A comparison of band gap and density among crystals of space group P-3m1 that contain selenium

This section collects the band gap and density of 10 crystals of space group P-3m1 that contain selenium. Every value was obtained from r2SCAN+rVV10 calculations carried out in VASP 6.6.1.

| crystal | band gap (eV) | density (g/cm³) |
|---|---|---|
| BSe | 2.1 | 4.5 |
| TiSn2Se4S2 | 0.3 | 5.1 |
| Ga2TeSe | 0.9 | 5.2 |
| GaInTeSe | 0.4 | 5.4 |
| TiSnSe4 | 0.2 | 5.5 |
| TiTeSe | 0.0 | 5.6 |
| GeSnSe4 | 0.2 | 5.7 |
| VPtSe2S2 | 0.0 | 6.6 |
| VPtSe4 | 0.0 | 7.4 |
| PtTeSe | 0.0 | 9.6 |

The two ends of the range in density are marked by PtTeSe, with 9.6 g/cm³, and by BSe, with 4.5 g/cm³. In these crystals, a higher density generally goes along with a smaller band gap. The trend does not hold for every pair. For Ga2TeSe the density is 5.2 g/cm³, higher than the 5.1 g/cm³ of TiSn2Se4S2, but the band gap of Ga2TeSe is 0.9 eV, which is larger than the 0.3 eV found for TiSn2Se4S2. Separating the table into the 3 crystals that contain platinum and the rest gives mean values of the density of 7.9 g/cm³ and 5.3 g/cm³ respectively.

Whether all of these crystals can be made is not something calculations of this kind can show, and some exist only on paper.